The table gives minimum direct gaps of 11 crystals that contain indium. These are calculated values, obtained with GLLB-SC in GPAW. All geometries come from a prior relaxation with PBEsol. Note on the mass column: it is taken from the formula and was not calculated.

```
crystal,structure,minimum direct gap (eV),mean atomic mass (u)
Al7InN8,Pm,4.59,26.0
InI,Cmcm,1.68,120.9
YScInN3,Imm2,3.22,48.5
ScInN2,P-6m2,1.49,46.9
In2CdSe4,I-4,1.88,94.0
GaInO3,C2/m,4.00,46.5
GaIn2P3,Imm2,1.77,65.4
In2BSbAs2,Imm2,0.31,85.3
InAlSb2,F-43m,1.12,96.3
Sc2InN3,Cmcm,2.95,41.1
AlIn2N3,Immm,2.46,49.8
```

The trend is negative. Crystals whose mean atomic mass is higher usually show a smaller minimum direct gap. Compare InI and In2BSbAs2. Mean atomic mass: 120.9 u and 85.3 u. Minimum direct gap: 1.68 eV and 0.31 eV. So InI has the higher mean atomic mass but the larger minimum direct gap. The same kind of exception occurs for In2CdSe4 and ScInN2. In2CdSe4 has the higher mean atomic mass, 94.0 u compared with 46.9 u. Its minimum direct gap, however, is larger, 1.88 eV compared with 1.49 eV. For crystals that contain nitrogen (5 of them), the average minimum direct gap is 2.94 eV. For the others it is 1.79 eV.